Crystals of space group P3m1: band gaps

Below are the band gaps of 19 crystals of space group P3m1. They were calculated with PBE0. The program was PySCF 2.15.1. The geometries come from an earlier relaxation with PBEsol, a separate method. Unlike the other columns, the mean atomic mass does not come from the calculations. It is read off the formula.

```
crystal,band gap (eV),mean atomic mass (u)
ScB3N4,3.381,16.7
ScAlBN3,2.192,20.8
InB2PN2,1.080,32.6
ScInBN3,2.965,35.4
ScAlInN3,3.610,38.1
Al2AsP,3.136,40.0
InAlN2,2.770,42.5
InBPN,1.392,42.7
ScInN2,3.114,46.9
Si2Sn,1.375,58.3
Ga2AsP,2.315,61.3
AlGa2SbAs2,1.049,73.0
GaIn3As2P2,1.319,78.2
Ge7Sn,0.000,78.4
In2AsP,1.421,83.9
Cd3TeS2,1.264,88.2
Zn2CdHgSe4,1.540,95.0
GaIn3Sb2As2,0.000,100.9
Au2ICl,0.369,139.1
```

In most cases, the crystal with the higher mean atomic mass has the smaller band gap. Ga2AsP and InB2PN2 form an exception. Ga2AsP has the higher mean atomic mass of the two, with 61.3 u against 32.6 u. Its band gap, however, is larger, with 2.315 eV against 1.080 eV. 5 crystals in the table contain scandium. Their mean band gap is 3.052 eV. The mean for the other crystals is 1.359 eV.